This table presents the minimum direct gap and ionisation energy of 14 films that contain gallium. The values were computed with PBE+D3 using CP2K. The atomic positions and cell shapes had been optimized beforehand with PBEsol.

```
crystal            crystal structure    film  minimum direct gap (eV)  ionisation energy (eV)
Ga2O3(0001)                     R-3c   6.7 Å                     3.20                   7.279
AlGaO3(100)                     C2/m  17.7 Å                     3.34                   7.218
Al5GaN6(10-10)                  P31m   9.4 Å                     2.84                   5.870
GaP(110)                 zinc blende   3.8 Å                     2.08                   5.690
Al2Ga3P5(11-20)                  R3m   7.7 Å                     1.61                   5.663
Li2Ga2Se3S(010)                   Cm   7.9 Å                     1.39                   5.650
Al2GaN3(11-20)                  P3m1   7.8 Å                     2.11                   5.511
GaAlN2(010)                       Cm   4.7 Å                     1.70                   5.457
Al2GaIn3N6(010)                   Cm  14.9 Å                     0.85                   5.113
GaIn4As3P2(11-20)                R3m   6.3 Å                     0.72                   5.031
GaIn2As3(100)                   Imm2   6.3 Å                     0.82                   4.881
GaInSb2(11-20)                  P3m1   6.7 Å                     0.95                   4.811
GaAlSb2(100)                   P-4m2  10.9 Å                     0.87                   4.644
AlGaBi2(11-20)                  P3m1  11.2 Å                     0.51                   4.350
```

A larger minimum direct gap is usually accompanied by a higher ionisation energy in this table. An exception is GaAlSb2(100) compared with GaIn4As3P2(11-20). Its minimum direct gap is larger: 0.87 eV versus 0.72 eV. Its ionisation energy is lower: 4.644 eV versus 5.031 eV.